### Crystals of space group C2 that contain selenium, calculated density and band gap

Listed: 16 crystals of space group C2 that contain selenium, with their density and band gap from PBEsol calculations in VASP.

```
crystal         density (g/cm³)  band gap (eV)
Ga3In5Se8                   5.8           0.37
Cd2Hg3Te4Se                 7.1           0.00
Cd2CuAg3Sn2Se8              5.8           0.00
V2MnCuSe7                   5.2           0.00
ZnAl4CdSe8                  4.5           2.07
Ga4Te3Se3                   5.4           0.52
Sc2ZnTe2Se2                 4.5           1.20
Ti2FeSeS2                   5.5           0.00
ZnAl2Te2Se2                 4.7           1.39
Al2Ag2TeSe3                 5.2           1.01
Ag2HgSnSe2S2                6.1           0.00
Al3InCd2Se8                 4.8           1.65
HfTiZn2Cu4Se8               5.9           0.73
Ge2SeS3                     3.7           1.97
Cd2TeSe                     5.8           0.44
Cu2Ag4AsPSe8                5.8           0.00
```

For the 4 crystals that contain aluminium, the band gap averages 1.53 eV. For the remaining crystals it averages 0.44 eV. Density and band gap mostly run opposite: a higher density usually means a smaller band gap. HfTiZn2Cu4Se8 and V2MnCuSe7 go against this. HfTiZn2Cu4Se8 has the higher density (5.9 g/cm³ against 5.2 g/cm³), yet its band gap is larger: 0.73 eV against 0.00 eV.